### Table of density of states near the Fermi level and net spin moment per atom for crystals that contain cobalt

The table below covers 16 crystals that contain cobalt. Its columns give the density of states near the Fermi level and net spin moment per atom. None of these values was measured. They come from PW91 calculations in FLEUR MaX-R8.1. The structures used here come from an earlier relaxation with PBE. No calculation is behind the mean atomic mass. You can read it off the formula.

| crystal | mean atomic mass (u) | DOS within 0.2 eV of the Fermi level (states/eV per atom) | net moment per atom (μB) |
|---|---|---|---|
| Co3Ni2W2 (I4mm) | 94.55 | 1.053 | 0.7 |
| Co2Cu4PdPt (P4mm) | 84.19 | 0.743 | 0.5 |
| CoRh (WC type) | 80.92 | 1.161 | 1.2 |
| Co3Ni2Ag (P-3m1) | 67.01 | 1.183 | 1.0 |
| Co2Pd (CdI2 type) | 74.76 | 0.890 | 1.3 |
| Co2NiRu3 (P-3m1) | 79.96 | 1.357 | 0.5 |
| HfAl3Co4 (Im-3m) | 61.90 | 0.530 | 0.1 |
| VCo2Ge (Heusler) | 60.36 | 0.880 | 0.7 |
| Co3Rh (Cmc2_1) | 69.93 | 1.004 | 1.4 |
| MnCoPd3Pt3 (Pmm2) | 127.30 | 1.117 | 1.0 |
| CoIrMo6 (Pm-3) | 103.36 | 1.250 | 0.2 |
| FeCoPd2 (Cmmm) | 81.90 | 0.934 | 1.4 |
| AlCo4Ge (P-6m2) | 55.89 | 1.612 | 0.5 |
| FeCoB (Fmmm) | 41.86 | 0.775 | 1.0 |
| Co2NiRu3 (P4/mmm) | 79.96 | 1.530 | 0.6 |
| Fe3Co2Ni (P-3m1) | 57.35 | 1.240 | 2.1 |

There is no clear link between the mean atomic mass and the net spin moment per atom here. Among the crystals that contain iron, 3 in all, the mean net spin moment per atom is 1.5 μB. Among the others it is 0.7 μB.